## Computed density, band gap and density of states near the Fermi level of crystals that contain strontium

For 15 crystals that contain strontium, PBE calculations in GPAW yield the density, band gap and density of states near the Fermi level shown in the table.

| crystal | structure | density (g/cm³) | band gap (eV) | DOS within 0.2 eV of the Fermi level (states/eV per atom) |
|---|---|---|---|---|
| Sr2InCdBi4 | I-4m2 | 8.00 | 0.00 | 0.28 |
| Sr2OsGeO6 | Fm-3m | 7.33 | 0.00 | 0.39 |
| SrZrPd4Si4 | P4mm | 6.77 | 0.00 | 0.53 |
| BaSr3Pb4 | Cm | 6.60 | 0.00 | 0.46 |
| SrAl2PbO6 | P4/mmm | 6.60 | 0.00 | 0.68 |
| Sr2TaSnO6 | Fm-3m | 6.45 | 0.00 | 0.20 |
| Sr2RuSnO6 | P4/mmm | 6.20 | 0.00 | 0.31 |
| SrPbP | P-6m2 | 6.03 | 0.00 | 0.33 |
| SrFeSe2N | P4/mmm | 5.46 | 0.00 | 0.84 |
| Sr2NbFeO6 | P4/mmm | 5.45 | 0.00 | 0.27 |
| SrFeNO2 | P4/mmm | 5.45 | 0.00 | 0.44 |
| Sr2TiNbO6 | I4/m | 5.36 | 0.00 | 0.22 |
| SrCo2P2 | I4/mmm | 5.30 | 0.00 | 0.66 |
| SrSnP | P4/nmm | 4.52 | 0.00 | 0.28 |
| Sr2TiMoS6 | I4/m | 3.99 | 0.00 | 0.45 |

The density ranges from 3.99 g/cm³ for Sr2TiMoS6 up to 8.00 g/cm³ for Sr2InCdBi4. Across the table, the density and the density of states near the Fermi level vary without a clear connection. SrFeSe2N and Sr2TiNbO6 share almost the same density (5.46 g/cm³, 5.36 g/cm³) and still differ clearly in density of states near the Fermi level (0.84 states/eV per atom, 0.22 states/eV per atom).

Band gaps calculated with PBE usually come out smaller than measured ones. With PBE, volumes usually run slightly above measured values, so densities run slightly low. Calculations like these leave open whether every listed crystal can be made, and some exist only on paper.